## Calculated electron affinity, ionisation energy and minimum direct gap of films with (111) faces

Table 1 gives calculated values of electron affinity, ionisation energy and minimum direct gap for 16 films with (111) faces. The calculations used HSE06@PBE and were run in GPAW. The atomic positions and cell shapes had been optimised with PBE in advance.

| crystal | crystal structure | film | electron affinity (eV) | ionisation energy (eV) | minimum direct gap (eV) |
|---|---|---|---|---|---|
| C(111) | diamond | 10.3 Å, H-capped | 0.68 | 4.14 | 3.45 |
| CsRbS(111) | – | 9 Å, Cs at the surface | 0.84 | 3.19 | 2.63 |
| Li2O(111) | antifluorite | 10.7 Å | 0.90 | 5.22 | 4.31 |
| Rb2S(111) | – | 9 Å, Rb at the surface | 1.04 | 3.62 | 2.76 |
| CaF2(111) | fluorite | 6.4 Å | 1.26 | 9.81 | 8.76 |
| RbKS(111) | – | 9 Å, K at the surface | 1.28 | 4.03 | 2.93 |
| Li2Te(111) | antifluorite | 11.3 Å | 1.53 | 5.04 | 3.76 |
| SrH2(111) | fluorite | 6.8 Å | 1.85 | 4.98 | 4.04 |
| Rb2TeCl6(111) | Fm-3m | 18.3 Å | 3.25 | 6.74 | 3.56 |
| Si(111) | diamond | 18.9 Å, H-capped | 3.61 | 5.05 | 2.25 |
| Si4Br(111) | – | 13 Å, H-capped, Br at the surface | 4.24 | 5.74 | 2.24 |
| Si4Cl(111) | – | 13 Å, H-capped, Cl at the surface | 4.58 | 6.11 | 2.26 |
| K2PtBr6(111) | Fm-3m | 12.2 Å | 4.75 | 7.11 | 2.39 |
| CdF2(111) | – | 10 Å, F at the surface | 4.85 | 9.97 | 5.40 |
| Cs2SnI6(111) | Fm-3m | 13.9 Å | 5.16 | 6.36 | 1.20 |
| Cs2PbCl6(111) | Fm-3m | 12.5 Å | 5.31 | 8.00 | 2.69 |

Where the electron affinity is larger, the ionisation energy is usually higher as well. The trend does not hold for Si4Br(111) relative to CaF2(111). The electron affinity is larger for Si4Br(111) (4.24 eV) than for CaF2(111) (1.26 eV). The ionisation energy of Si4Br(111) (5.74 eV) is nonetheless lower than that of CaF2(111) (9.81 eV). A mean electron affinity of 1.05 eV is found for the 3 crystals that contain sulfur. The other crystals give a mean of 3.23 eV.